The electron affinity, band gap and ionisation energy of 20 films with (111) faces were calculated with HSE06@PBE by means of GPAW. The values are reported in the table below. The crystal structures had been relaxed beforehand with r2SCAN.

```
crystal        crystal structure              film  electron affinity (eV)  band gap (eV)  ionisation energy (eV)
Ca2Si(111)          antifluorite             4.1 Å                   1.956           0.98                     2.9
Mg2Ge(111)          antifluorite             7.4 Å                   2.446           1.16                     3.6
Cs2PtI6(111)               Fm-3m             6.5 Å                   4.273           1.81                     6.1
Si(111)                  diamond   6.3 Å, H-capped                   3.197           2.05                     5.3
Mg3P2(111)                 Pn-3m            13.8 Å                   2.563           2.06                     4.6
K2PtBr6(111)               Fm-3m            12.2 Å                   4.708           2.34                     7.0
Rb2S(111)           antifluorite             4.5 Å                   1.114           2.47                     3.6
K2Te(111)           antifluorite             4.8 Å                   1.317           2.59                     3.9
K2S(111)            antifluorite             4.2 Å                   1.135           2.70                     3.8
Rb2SnBr6(111)              Fm-3m             6.1 Å                   4.357           2.84                     7.2
Cs2SeBr6(111)              Fm-3m            12.3 Å                   3.929           2.87                     6.8
Cs2SnBr6(111)              Fm-3m             6.2 Å                   4.183           2.93                     7.1
C(111)                   diamond  22.6 Å, H-capped                   0.731           3.18                     3.9
Rb2TeCl6(111)              Fm-3m             6.1 Å                   3.106           3.52                     6.6
Li2Se(111)          antifluorite            17.4 Å                   1.132           3.99                     5.1
Li2O(111)           antifluorite            10.5 Å                   0.889           4.27                     5.2
Cs2SnCl6(111)              Fm-3m             6.0 Å                   3.432           4.36                     7.8
CdF2(111)               fluorite            15.6 Å                   4.713           5.19                     9.9
BaCl2(111)              fluorite             4.2 Å                   1.671           6.35                     8.0
CaF2(111)               fluorite            15.7 Å                   1.070           8.79                     9.9
```

Averaged over the 3 crystals that contain chlorine, the ionisation energy amounts to 7.5 eV. For the rest of the table the corresponding mean is 5.6 eV. Crystals with a higher ionisation energy tend to have a larger band gap as well. Comparison of K2PtBr6(111) with C(111) shows a departure from this pattern. The ionisation energy of K2PtBr6(111) is higher (7.0 eV compared with 3.9 eV), whereas its band gap is smaller (2.34 eV compared with 3.18 eV).